Effective hole mass and minimum direct gap of crystals that contain germanium

The following table summarizes the effective hole mass and minimum direct gap of 8 crystals that contain germanium, as calculated with CP2K 2026.2 at the LDA level. All calculations were performed on geometries previously relaxed with PBEsol. No calculation is involved in the mean atomic mass, which is fixed by the formula of each compound.

| crystal | structure | hole mass (mₑ) | mean atomic mass (u) | minimum direct gap (eV) |
|---|---|---|---|---|
| Ge2Pb3Te5 | R-3m | 0.088 | 140.49 | 0.6 |
| Ge2SnTe2Se | P3m1 | 0.084 | 99.69 | 0.4 |
| CsGeBr3 | R3m | 0.061 | 89.05 | 0.6 |
| SiGeAs2O | Cc | 0.518 | 53.31 | 1.0 |
| SiGe | Cm | 0.143 | 50.36 | 0.7 |
| GeSn3O8 | C2/m | 1.572 | 46.40 | 0.7 |
| Ge2N2O | Cmc2_1 | 1.786 | 37.85 | 2.9 |
| Ge3N2O3 | Cmc2_1 | 0.930 | 36.74 | 1.2 |

A larger minimum direct gap is generally accompanied by a lower mean atomic mass, although the trend is not strict. A deviation is observed for SiGeAs2O compared with GeSn3O8. Its minimum direct gap is larger (1.0 eV against 0.7 eV), but its mean atomic mass (53.31 u) is higher than that of GeSn3O8 (46.40 u).